The following table gives calculated band gaps for 8 crystals that contain silver. The calculations used r2SCAN as implemented in VASP 6.6.1. The calculations start from structures that had already been relaxed with PBEsol. The mean atomic mass is not a calculated result but follows directly from the chemical formula.

```
crystal      structure  mean atomic mass (u)  band gap (eV)
In2Ag9Au        P4/mmm                 116.5            0.0
EuAg4Au           Cmmm                 130.1            0.0
Ag5Bi3Sb4         Pmm2                 137.8            0.0
AgSbO3             R-3                  55.5            0.4
CoAgAsCl           R3m                  69.3            0.9
Ag2TeO3           C2/m                  65.2            1.2
CrAgMoBiO8         I-4                  49.4            1.3
ScAl5Ag6O12      P-31m                  42.5            2.0
```

As the band gap increases, the mean atomic mass tends to decrease. Take CoAgAsCl and AgSbO3. The band gap of CoAgAsCl is larger, 0.9 eV against 0.4 eV, but its mean atomic mass, 69.3 u, is higher than that of AgSbO3, 55.5 u. Of the entries, 4 contain oxygen. Their band gap averages 1.2 eV, against 0.2 eV for the others. Calculations of this kind do not establish whether all of these crystals can be synthesized, and some of them exist only as theoretical structures.